Computed elastic constant C11 and volume per atom of selected crystals with the cubic perovskite structure that contain bromine

This table holds calculated elastic constant C11 and volume per atom for 10 crystals with the cubic perovskite structure that contain bromine. The calculations used PBEsol as implemented in Quantum ESPRESSO.

| crystal | C11 (GPa) | volume per atom (Å³) |
|---|---|---|
| TlPbBr3 | 56 | 39.522 |
| RbCdBr3 | 55 | 32.566 |
| CsCdBr3 | 54 | 32.985 |
| CsSnBr3 | 53 | 38.213 |
| KPbBr3 | 53 | 40.253 |
| LiPbBr3 | 53 | 39.512 |
| RbPbBr3 | 52 | 40.047 |
| CsPbBr3 | 52 | 40.718 |
| CsCaBr3 | 50 | 35.824 |
| CsHgBr3 | 47 | 33.978 |

Of all entries, CsPbBr3 shows the largest volume per atom (40.718 Å³) and RbCdBr3 the smallest volume per atom (32.566 Å³). In this set, the elastic constant C11 is no guide to the volume per atom. Along KPbBr3 40.253 Å³, RbPbBr3 40.047 Å³, CsPbBr3 40.718 Å³, one element moves down its group, and the volume per atom goes up at some steps and down at others. Mean volume per atom: 40.010 Å³ for the 5 crystals that contain lead, 34.713 Å³ for the rest.